Each row is one of 10 crystals of four elements. The columns give effective electron mass, effective hole mass and formation energy. Every value was calculated with PBE, using Quantum ESPRESSO 7.5.

```
crystal	structure	electron mass (mₑ)	hole mass (mₑ)	formation energy (eV/atom)
Sr2ZrTiO6	Fm-3m	0.621	1.3	-3.20
Y2TaNbO8	P-4m2	0.496	2.9	-3.15
Hf2SiGeO8	Immm	0.397	1.7	-2.65
ScInGe2O7	C2	0.367	1.6	-2.07
Mg2ZnCdO4	Pm	0.252	0.9	-1.89
AlGa4In3O12	P-3m1	0.214	1.8	-1.79
MgZn2CdO4	P3m1	0.151	0.5	-1.58
Mg4TeSe2S	I-42m	0.202	0.6	-1.19
Zn3CdSe2S2	P3m1	0.107	0.3	-0.69
SiGe2PbS5	Cm	0.531	0.5	-0.28
```

No crystal here exceeds SiGe2PbS5 in formation energy, at −0.28 eV/atom. None falls below Sr2ZrTiO6, at −3.20 eV/atom. Sorting by formation energy roughly reverses the order by effective hole mass. The crystals with a higher formation energy mostly show a smaller effective hole mass. AlGa4In3O12 and Sr2ZrTiO6 form an exception. AlGa4In3O12 has a higher formation energy (−1.79 eV/atom against −3.20 eV/atom). Its effective hole mass is larger all the same (1.8 mₑ against 1.3 mₑ). Mean formation energy: −0.72 eV/atom for the 3 crystals that contain sulfur, −2.33 eV/atom for all others. Sr2ZrTiO6 and Y2TaNbO8 match closely in formation energy (−3.20 eV/atom, −3.15 eV/atom). They part clearly in effective hole mass (1.3 mₑ, 2.9 mₑ).